Below are elastic constant C13, bulk modulus and longitudinal speed of sound for 10 crystals that contain nitrogen. The values come from SevenNet-l3i5 calculations run in SevenNet. Calculations of this kind do not show whether all these crystals can be made. Some exist only on paper.

```
crystal   structure  C13 (GPa)  bulk modulus (GPa)  longitudinal speed of sound (km/s)
HfTiCN       P4/mmm      140.2               267.2                                 7.2
HfNbCN       P4/mmm      157.1               286.0                                 6.6
ZrMo3CN3       P3m1      256.0               355.5                                 7.7
Zr2HfN3       P-3m1      177.4               247.1                                 6.7
TiWN            R3m      171.4               236.4                                 5.3
Zr2MoN3       P-3m1      242.3               278.9                                 7.0
ZnSiN2         P3m1      101.0               180.0                                 7.8
TaMoN          P3m1      238.2               271.9                                 5.4
AlIn4N5         R3m       81.0               134.9                                 5.8
HfVCN           R3m      202.7               309.0                                 7.1
```

The elastic constant C13 ranges from 81.0 GPa for AlIn4N5 to 256.0 GPa for ZrMo3CN3. Mostly, the bulk modulus is higher in crystals whose elastic constant C13 is higher. The tendency does not always hold. For Zr2HfN3, the elastic constant C13 is higher than for HfNbCN (177.4 GPa against 157.1 GPa), and still its bulk modulus is lower (247.1 GPa against 286.0 GPa).